### Degree of spin polarisation near the Fermi level and density of states near the Fermi level of crystals of four elements

The degree of spin polarisation near the Fermi level and density of states near the Fermi level in this table were calculated for 10 crystals of four elements with r2SCAN+rVV10. The calculations were run in VASP. Before these calculations, the structures were relaxed with LDA. Unlike the other columns, the mean atomic mass comes from the formula alone and not from the calculations.

```
crystal     structure  degree of spin polarisation (%)  mean atomic mass (u)  DOS within 0.2 eV of the Fermi level (states/eV per atom)
MnFeCo3Pt3       Pmmm                            37.27                 109.1                                                      0.729
VTl2CS          P-6m2                            55.67                 100.8                                                      0.242
MnFeCo3Pd3       Pmmm                            55.88                  75.9                                                      0.634
Fe3CoNiPd        Amm2                            65.86                  65.3                                                      0.737
Hf2NbCr2N5        R3m                             2.59                  62.4                                                      0.290
TiMnPb2O6      P4/mmm                            70.25                  61.3                                                      0.092
MnFeCo3Ni3       Pmmm                            49.67                  58.0                                                      0.705
CaVPbO4          I4mm                            95.59                  51.7                                                      0.228
BaCaVO4          I4mm                            91.74                  41.8                                                      0.331
SrCaVO4          I4mm                            87.91                  34.7                                                      0.268
```

Among these crystals, CaVPbO4 has the highest degree of spin polarisation near the Fermi level, at 95.59 %, and Hf2NbCr2N5 the lowest, at 2.59 %. Taken as a whole, the table shows a tendency for the degree of spin polarisation near the Fermi level to be lower in crystals whose mean atomic mass is higher. Not every pair follows the pattern. For VTl2CS and Hf2NbCr2N5, the mean atomic masses are 100.8 u and 62.4 u, so VTl2CS has the higher mean atomic mass, yet the degrees of spin polarisation near the Fermi level are 55.67 % and 2.59 %, and the degree of spin polarisation near the Fermi level of VTl2CS is the higher one. A similar mean atomic mass does not mean a similar degree of spin polarisation near the Fermi level here: Hf2NbCr2N5 and TiMnPb2O6 have mean atomic masses of 62.4 u and 61.3 u, but degrees of spin polarisation near the Fermi level of 2.59 % and 70.25 %.